## Data: mean nearest-neighbour distance and band gap of films that contain arsenic

19 films that contain arsenic, mean nearest-neighbour distance and band gap. All values calculated with PBEsol in the unnamed plane-wave code.

```
crystal             crystal structure                     film  mean nearest-neighbour distance (Å)  band gap (eV)
Hf2AsP(11-20)                P6_3/mmc                    9.2 Å                                2.518          0.000
Co2As2O7(110)                    C2/m                    5.0 Å                                1.760          0.000
RbCd4As3(11-20)                  R-3m                    4.5 Å                                2.706          1.035
In5AsP3N(010)                    Imm2                    8.2 Å                                2.418          0.330
RbPb2AsBr2(11-20)               P-6m2                    6.4 Å                                3.019          0.501
Al3Ga2SbAs4(11-20)                R3m                    8.1 Å                                2.457          0.852
Al2GaAs2P(11-20)                 P3m1                    7.9 Å                                2.386          1.059
LiMgAs(100)                    P4/nmm                    5.9 Å                                2.535          0.000
CuAsS(001)                          –  11 Å, As at the surface                                2.214          0.000
CoAs2O6(10-11)                  P-31m                    6.1 Å                                1.806          0.344
GaInAs2(11-20)                   P3m1                   10.3 Å                                2.486          0.928
AlGa4As5(11-20)                   R3m                    8.0 Å                                2.434          0.933
FeAs2(100)                       Pnnm                    5.2 Å                                2.345          0.000
GaInBiAs(11-20)                   R3m                   13.2 Å                                2.562          0.278
AlIn2Sb2As(11-20)                P3m1                    4.4 Å                                2.609          1.337
Al3InAs4(010)                      Cm                    4.1 Å                                2.426          1.935
Ga2SbAs(11-20)                    R3m                    6.2 Å                                2.497          0.000
In5As4P(100)                      I-4                    9.6 Å                                2.604          0.928
AlAs(10-10)                  wurtzite                   10.4 Å                                2.420          1.490
```

The mean band gap is 1.268 eV among the 6 crystals that contain aluminium and 0.334 eV among the others. Sorting by band gap gives no clear pattern in mean nearest-neighbour distance.